Crystals that contain manganese and their degree of spin polarisation near the Fermi level and net spin moment per atom

This table collects calculated degree of spin polarisation near the Fermi level and net spin moment per atom for 11 crystals that contain manganese, obtained with PBE as implemented in FLEUR MaX-R8.1. With PBEsol, the crystal structures had been relaxed prior to the calculations reported here. Unlike the other columns, the mean atomic mass follows from the formula alone and was not calculated.

```
crystal        structure  degree of spin polarisation (%)  net moment per atom (μB)  mean atomic mass (u)
TaMnB4               R3m                            15.28                       0.2                 46.52
ScMnCo              Imma                             5.33                       0.4                 52.94
MnFeGe4             I422                            23.84                       0.4                 66.88
MnInNiPd           F-43m                            28.63                       1.1                 83.72
Mn3Se2              P4mm                            27.29                       1.2                 64.55
MnGaPt      half-Heusler                            56.61                       1.2                106.58
Mn2ZnAl           P4/mmm                            47.09                       1.3                 50.56
Mn3Co3Sn2           P4mm                            29.45                       1.3                 72.38
BaMn2Bi2          I4/mmm                            45.23                       1.6                133.03
Mn2CoRh          Heusler                            79.44                       2.0                 67.93
LiDy4MnCd2          R-3m                            91.97                       2.7                117.09
```

There is a tendency for the net spin moment per atom to be larger where the degree of spin polarisation near the Fermi level is higher. Compared with Mn3Co3Sn2, MnGaPt has the higher degree of spin polarisation near the Fermi level (56.61 % against 29.45 %), but its net spin moment per atom, 1.2 μB, is smaller than the 1.3 μB of Mn3Co3Sn2. At 91.97 %, the degree of spin polarisation near the Fermi level of LiDy4MnCd2 is the highest in the table, while ScMnCo has the lowest, 5.33 %.